### The outward shift of the neighbours and maximum shift of a host atom of boron vacancies

The table below gives the outward shift of the neighbours and maximum shift of a host atom of 7 boron vacancies, calculated with rev-vdW-DF2 in VASP.

| crystal | crystal structure | defect | mean outward shift of neighbours (Å) | max. shift of a host atom (Å) |
|---|---|---|---|---|
| BN | P-6m2 | B vacancy (site 1 of 2), cell of 47 atoms | 0.07 | 0.07 |
| BP | P-6m2 | B vacancy (site 2 of 2), cell of 35 atoms | -0.09 | 0.09 |
| GaBSbN | R3m | B vacancy, cell of 27 atoms | 0.14 | 0.19 |
| BPS4 | I222 | B vacancy, +2.4% biaxial strain in the (001) plane, cell of 35 atoms | 0.19 | 0.23 |
| BSbN2 | P-3m1 | B vacancy, cell of 31 atoms | 0.35 | 0.39 |
| AlB2N3 | Cm | B vacancy, cell of 35 atoms | 0.22 | 0.43 |
| AlB3N4 | Pm | B vacancy (site 1 of 3), cell of 31 atoms | 0.21 | 0.49 |

At 0.49 Å, the maximum shift of a host atom of the B vacancy in AlB3N4 is the largest in the table. The maximum shift of a host atom of the B vacancy in BN, at 0.07 Å, is the smallest. There is a general tendency for a larger maximum shift of a host atom to be accompanied by a larger outward shift of the neighbours. One departure from the tendency involves the B vacancy in AlB3N4 and the B vacancy in BSbN2. Although the B vacancy in AlB3N4 has the larger maximum shift of a host atom of the two, at 0.49 Å against 0.39 Å, its outward shift of the neighbours of 0.21 Å is smaller than the 0.35 Å of the B vacancy in BSbN2.